I calculated the density of states near the Fermi level, volume per atom and density of 13 crystals that contain germanium with PBEsol, using SIESTA 5.4.2, and put the results in the table below.

```
crystal	DOS within 0.2 eV of the Fermi level (states/eV per atom)	volume per atom (Å³)	density (g/cm³)
LaNi2Ge2 (I4/mmm)	0.834	16.9	7.89
Sr2Mn2SiGe (Pmm2)	0.771	23.9	4.47
Fe3Ge (Cu3Au type)	0.733	11.6	8.59
MgTlGe (P6_3mc)	0.448	25.1	6.64
SiGeC (Ima2)	0.398	13.7	4.54
Nb2GeC (P6_3/mmc)	0.392	14.2	7.92
TaSiGe (P3_212)	0.353	15.2	10.27
TaSiGe (Fdd2)	0.333	15.2	10.24
Li2CdGe (Heusler)	0.325	16.0	5.15
PdPtSiGe (Pm)	0.283	15.5	10.76
PtGe (Pnma)	0.249	16.4	13.56
Si3GeC2 (Imm2)	0.129	13.1	3.81
In2CdGeBi4 (I-42m)	0.110	36.7	7.08
```

In2CdGeBi4 has the largest volume per atom in the table at 36.7 Å³, and Fe3Ge has the smallest volume per atom at 11.6 Å³. In this set, the density and the volume per atom don't seem to be connected in any obvious way. Density is the mean atomic mass divided by the volume per atom. With the mass in u and the volume in Å³, multiplying by 1.6605 gives g/cm³. I find almost equal density values for Sr2Mn2SiGe and SiGeC, 4.47 g/cm³ and 4.54 g/cm³, but a clear gap in the volume per atom, 23.9 Å³ against 13.7 Å³.